# Point defects in crystals that contain magnesium, with calculated maximum atomic spin moment and maximum gap near the Fermi level

Calculations with HSE06 in the unnamed plane-wave code gave the maximum atomic spin moment and maximum gap near the Fermi level of the 17 point defects in crystals that contain magnesium listed here. Before these calculations, all structures had been relaxed using PBEsol.

```
crystal	crystal structure	defect	max. spin moment of an atom (μB)	max. gap near the Fermi level (eV)
Mg2SiO4	P-3m1	12.5% Na	0.151	5.8
MgZnSi2O6	R3	Sb-doped, cell of 40 atoms	0.157	3.5
Mg4ZnO5	Immm	N-doped, cell of 50 atoms	0.521	3.2
MgTaNbO6	P-42_1m	Ta-on-Mg antisite, cell of 36 atoms	0.474	2.9
MgIn2S4	spinel	Na-doped, cell of 28 atoms	0.111	2.5
MgZnSi2N4	Pc	Si vacancy (site 1 of 2), cell of 31 atoms	0.561	2.3
MgCoGeO4	Imma	O vacancy (next to 1 Co, 1 Ge and 2 Mg), cell of 27 atoms	2.497	2.3
Mg2GeSnO6	R3	Sn vacancy, cell of 39 atoms	0.620	2.3
MgGeN2	R-3m	C-doped, cell of 28 atoms	0.360	2.2
MgZnO2	P4/mmm	N-doped, cell of 32 atoms	0.432	1.9
MgZnSn2O6	R3	Sn vacancy (site 1 of 2), cell of 39 atoms	0.644	1.8
Mg3ZnSi4N8	P1	N vacancy (site 2 of 8), cell of 31 atoms	0.075	1.7
MgScGaSnN4	Pm	C-doped, +3.6% biaxial strain in the (100) plane, cell of 32 atoms	0.444	1.7
MgMn4O6	P-1	Fe-doped, cell of 33 atoms	3.893	1.6
Mg2Zn5O7	R3m	Ag-doped, cell of 42 atoms	0.366	1.6
MgZn6CdO8	Cm	N-doped, cell of 32 atoms	0.496	1.5
MgZn7O8	Amm2	4.17% N	0.455	1.2
```

The largest maximum gap near the Fermi level was calculated for Mg2SiO4 with 12.5% Na, at 5.8 eV, and the smallest maximum gap near the Fermi level for MgZn7O8 with 4.17% N, at 1.2 eV. The maximum gap near the Fermi level of a crystal here gave no useful indication of its maximum atomic spin moment. A mean maximum gap near the Fermi level of 3.3 eV was found for the 4 crystals that contain silicon, compared with 2.1 eV for the remainder.